Layer spacing, energy above the bulk and mean nearest-neighbour distance in sheets that contain gallium

The layer spacing, energy above the bulk and mean nearest-neighbour distance of 10 sheets that contain gallium were calculated with PET-MAD-S 1.6+D3(BJ) in UPET 0.3.1 and are tabulated below.

```json
[
  {"crystal": "GaB3AsN3", "form": "2 layers", "layer spacing (Å)": 7.014, "energy above the bulk (J/m²)": 0.33, "mean nearest-neighbour distance (Å)": 1.5591},
  {"crystal": "Ga3Te2Se", "form": "2 layers", "layer spacing (Å)": 7.550, "energy above the bulk (J/m²)": 0.27, "mean nearest-neighbour distance (Å)": 2.4989},
  {"crystal": "GaSe", "form": "4 layers", "layer spacing (Å)": 8.012, "energy above the bulk (J/m²)": 0.31, "mean nearest-neighbour distance (Å)": 2.4486},
  {"crystal": "Ga3InSe4", "form": "2 layers", "layer spacing (Å)": 8.101, "energy above the bulk (J/m²)": 0.30, "mean nearest-neighbour distance (Å)": 2.4779},
  {"crystal": "GaInSe2", "form": "4 layers", "layer spacing (Å)": 8.202, "energy above the bulk (J/m²)": 0.31, "mean nearest-neighbour distance (Å)": 2.5574},
  {"crystal": "Ga3TeSe2", "form": "2 layers", "layer spacing (Å)": 8.210, "energy above the bulk (J/m²)": 0.28, "mean nearest-neighbour distance (Å)": 2.4753},
  {"crystal": "GaIn2Se3", "form": "2 layers", "layer spacing (Å)": 8.270, "energy above the bulk (J/m²)": 0.31, "mean nearest-neighbour distance (Å)": 2.5166},
  {"crystal": "AlGaTe2", "form": "2 layers", "layer spacing (Å)": 8.524, "energy above the bulk (J/m²)": 0.27, "mean nearest-neighbour distance (Å)": 2.5686},
  {"crystal": "GaIn3Te4", "form": "3 layers", "layer spacing (Å)": 8.713, "energy above the bulk (J/m²)": 0.29, "mean nearest-neighbour distance (Å)": 2.7289},
  {"crystal": "GaTlGe2Te2", "form": "2 layers", "layer spacing (Å)": 11.985, "energy above the bulk (J/m²)": 0.29, "mean nearest-neighbour distance (Å)": 2.5948}
]
```

In most cases the mean nearest-neighbour distance is larger where the layer spacing is larger. Ga3TeSe2 departs from this: its layer spacing is larger than that of Ga3Te2Se (8.210 Å against 7.550 Å), yet its mean nearest-neighbour distance is smaller (2.4753 Å against 2.4989 Å). GaB3AsN3 has the smallest mean nearest-neighbour distance (1.5591 Å), and GaIn3Te4 the largest (2.7289 Å).